### Calculated surface energy and band gap of films that contain oxygen

Using PBEsol as implemented in GPAW, we computed the surface energy and band gap of 8 films that contain oxygen. The table below summarizes these values.

\begin{tabular}{lrrrr}
\hline
crystal & crystal structure & film & surface energy (J/m²) & band gap (eV) \\
\hline
CO2(0001) & P3\_221 & 4.6 Å & -0.801 & 5.43 \\
RbAuO(110) & I4/mmm & 7.0 Å & 0.198 & 1.53 \\
AlCuO2(100) & Pna2\_1 & 5.2 Å & 0.731 & 0.92 \\
SrMg2CO(11-20) & P3m1 & 5.6 Å & 1.015 & 0.00 \\
TaAgO3(11-20) & R-3c & 8.2 Å & 1.134 & 1.81 \\
AlInCO(11-20) & P3m1 & 8.5 Å & 1.169 & 0.00 \\
Y2O3(11-20) & P-3m1 & 7.3 Å & 1.517 & 2.83 \\
ZrO2(110) & I4\_1/amd & 7.1 Å & 1.687 & 3.22 \\
\hline
\end{tabular}

Across these crystals, knowing the band gap says little about the surface energy.